### Exercise: distance to the site's neighbours and density of states near the Fermi level for a set of point defects in crystals that contain cadmium

For this exercise, the distance to the site's neighbours and density of states near the Fermi level of 9 point defects in crystals that contain cadmium were calculated with PBE, using VASP 6.6.1, and collected in the table below.

```json
[
  {"crystal": "MnCdO2", "crystal structure": "R-3m", "defect": "Al-doped, cell of 28 atoms", "mean distance to neighbours (Å)": 2.0001, "DOS within 0.4 eV of the Fermi level (states/eV per atom)": 0.09},
  {"crystal": "CdSnBiP", "crystal structure": "R3m", "defect": "In-doped, cell of 28 atoms", "mean distance to neighbours (Å)": 2.5174, "DOS within 0.4 eV of the Fermi level (states/eV per atom)": 0.15},
  {"crystal": "CdSnP2", "crystal structure": "R3m", "defect": "In-doped, cell of 28 atoms", "mean distance to neighbours (Å)": 2.6285, "DOS within 0.4 eV of the Fermi level (states/eV per atom)": 0.17},
  {"crystal": "CdCu2", "crystal structure": "P6_3/mmc", "defect": "25% Ag", "mean distance to neighbours (Å)": 2.9578, "DOS within 0.4 eV of the Fermi level (states/eV per atom)": 0.36},
  {"crystal": "CaZnCd", "crystal structure": "Ima2", "defect": "12.5% Au", "mean distance to neighbours (Å)": 3.0912, "DOS within 0.4 eV of the Fermi level (states/eV per atom)": 0.57},
  {"crystal": "Mg2CdAs2", "crystal structure": "P-4m2", "defect": "12.5% Ag", "mean distance to neighbours (Å)": 3.1040, "DOS within 0.4 eV of the Fermi level (states/eV per atom)": 0.20},
  {"crystal": "ScCd3", "crystal structure": "P6_3/mmc", "defect": "Zr-doped, cell of 24 atoms", "mean distance to neighbours (Å)": 3.1316, "DOS within 0.4 eV of the Fermi level (states/eV per atom)": 0.60},
  {"crystal": "Cd", "crystal structure": "hcp", "defect": "2.78% Ag, +2% biaxial strain in the (0001) plane", "mean distance to neighbours (Å)": 3.1751, "DOS within 0.4 eV of the Fermi level (states/eV per atom)": 0.34},
  {"crystal": "MgCd", "crystal structure": "P3m1", "defect": "8.33% In, +1.5% biaxial strain in the (0001) plane", "mean distance to neighbours (Å)": 3.2050, "DOS within 0.4 eV of the Fermi level (states/eV per atom)": 0.38}
]
```

The table showed a tendency for the density of states near the Fermi level to be higher in crystals whose distance to the site's neighbours was larger. One exception was Cd with 2.78% Ag. Its distance to the site's neighbours of 3.1751 Å was larger than the 3.0912 Å of CaZnCd with 12.5% Au, but its density of states near the Fermi level of 0.34 states/eV per atom was lower than the 0.57 states/eV per atom of CaZnCd with 12.5% Au. Although their distances to the site's neighbours were close (3.0912 Å for CaZnCd with 12.5% Au, 3.1040 Å for Mg2CdAs2 with 12.5% Ag), the densities of states near the Fermi level differed clearly: 0.57 states/eV per atom against 0.20 states/eV per atom.